Calculated values of Debye temperature and minimum direct gap for 10 crystals of space group P-4m2 are collected in the table. All calculations used r2SCAN and were run in GPAW.

| crystal | elastic Debye temperature (K) | minimum direct gap (eV) |
|---|---|---|
| HgCdSe2 | 159 | 0.20 |
| AgInTe2 | 162 | 0.25 |
| GaInAs2 | 291 | 0.31 |
| Ga2SbAs | 303 | 0.32 |
| Ga2SbP | 335 | 0.55 |
| HgZnTe2 | 174 | 0.55 |
| B2SbAs | 571 | 1.02 |
| Al2SbAs | 344 | 1.10 |
| LiGa3As2Se2 | 289 | 1.22 |
| Ga2AsP | 392 | 1.55 |

B2SbAs has the highest Debye temperature in the table, at 571 K, and HgCdSe2 the lowest, at 159 K. Ordered by minimum direct gap, the crystals fall roughly into the same order of Debye temperature. Compared with Ga2SbP, LiGa3As2Se2 has a larger minimum direct gap (1.22 eV against 0.55 eV) but a lower Debye temperature (289 K against 335 K), contrary to the trend. The crystals B2SbAs 571 K, Al2SbAs 344 K, Ga2SbAs 303 K differ only in one element, taken from successive rows of the same group, and their Debye temperature decreases throughout. Of the crystals listed, 6 contain arsenic. Their Debye temperature averages 365 K, that of the others 208 K.